Below we give the densities of states near the Fermi level for 15 crystals that contain niobium, as calculated with PBE in GPAW. All calculations use structures that we first relax with PBEsol. We obtain the mean atomic mass from the chemical formula, not from the calculations.

```
crystal              mean atomic mass (u)  DOS within 0.2 eV of the Fermi level (states/eV per atom)
ZrTi2NbN4 (P2/m)                     42.0                                                       0.42
TiNbSi4 (Amm2)                       42.2                                                       0.41
NbS2 (rutile)                        52.3                                                       0.52
NbS2 (I4_1/amd)                      52.3                                                       0.37
HfNbO4 (P-4m2)                       55.9                                                       0.65
TaNbO4 (Cmmm)                        56.3                                                       0.48
NbAg2OsO6 (R-3)                      59.5                                                       0.42
Ta2Nb3C5 (P-6m2)                     70.1                                                       0.79
NbCo2 (cubic Laves)                  70.3                                                       1.57
NbCu (I4_1/amd)                      78.2                                                       1.10
HfTaNbC3 (Imm2)                      81.4                                                       0.29
NbCo4W (F-43m)                       85.4                                                       1.69
NbRu (R-3m)                          97.0                                                       1.25
Nb3AlPtMo3 (Pmm2)                    98.6                                                       1.15
Nb3Au (Pm-3n)                       118.9                                                       1.44
```

Of all entries, NbCo4W shows the highest density of states near the Fermi level, at 1.69 states/eV per atom, while HfTaNbC3 shows the lowest density of states near the Fermi level, at 0.29 states/eV per atom. A higher density of states near the Fermi level mostly goes with a higher mean atomic mass in this set. Compared with HfTaNbC3, NbS2 (rutile) has a higher density of states near the Fermi level (0.52 states/eV per atom against 0.29 states/eV per atom), yet a lower mean atomic mass (52.3 u against 81.4 u), contrary to the trend.